### Films with (010) faces that contain oxygen: electron affinity and ionisation energy

We list below the electron affinity and ionisation energy of 19 films with (010) faces that contain oxygen. None of these numbers is measured: all come from HSE06@PBE calculations run in GPAW. Before these calculations, the structures were relaxed with a different method, PBEsol.

```
crystal         crystal structure                    film  electron affinity (eV)  ionisation energy (eV)
SnSiO4(010)                  Cmmm                  16.1 Å                     5.2                     8.4
HfO2(010)                P2_12_12                   7.7 Å                     1.5                     5.0
GaHO2(010)                   Pnma                   6.0 Å                     4.0                     8.8
Li4SiGeO6(010)                 Cm                  14.2 Å                     1.4                     7.4
Bi2O3(010)                 P2_1/c                   8.1 Å                     2.4                     5.9
KIO3(010)                  P2_1/m                   6.4 Å                     2.3                     7.7
ZrO2(010)                  P2_1/c                   5.2 Å                     1.3                     5.0
Li4TaAlO6(010)               Amm2                  10.3 Å                     1.2                     6.4
TaAlO4(010)                  Pbcn                  16.9 Å                     3.1                     8.4
NaHO(010)                  P2_1/m                   6.7 Å                     1.3                     5.6
MgZn2O3(010)                 Imm2                  14.5 Å                     4.3                     7.7
ZrHfO4(010)                P2_1/m                   3.4 Å                     2.1                     8.4
Y2HfSiO7(010)                  Cm                  13.8 Å                     1.4                     6.9
GaBSO2(010)                  Ima2                   9.0 Å                     4.9                     7.0
SrCa3O4(010)                 C2/m                   5.2 Å                     1.6                     4.4
SiO2(010)                  Pna2_1                   7.0 Å                     3.8                     9.4
LaLuY2O6(010)                   –  8 Å, Lu at the surface                     1.7                     5.8
YNbO4(010)                   C2/c                  10.9 Å                     2.9                     8.3
Y2Si2O7(010)               P2_1/c                  16.2 Å                     1.9                     7.9
```

Of all the crystals in the table, SnSiO4(010) has the largest electron affinity, 5.2 eV, and Li4TaAlO6(010) the smallest, 1.2 eV. Crystals with a larger electron affinity mostly have a higher ionisation energy as well. GaBSO2(010) and ZrHfO4(010) go against the tendency. Although the electron affinity of GaBSO2(010) is larger (4.9 eV versus 2.1 eV), its ionisation energy is lower than that of ZrHfO4(010) (7.0 eV versus 8.4 eV).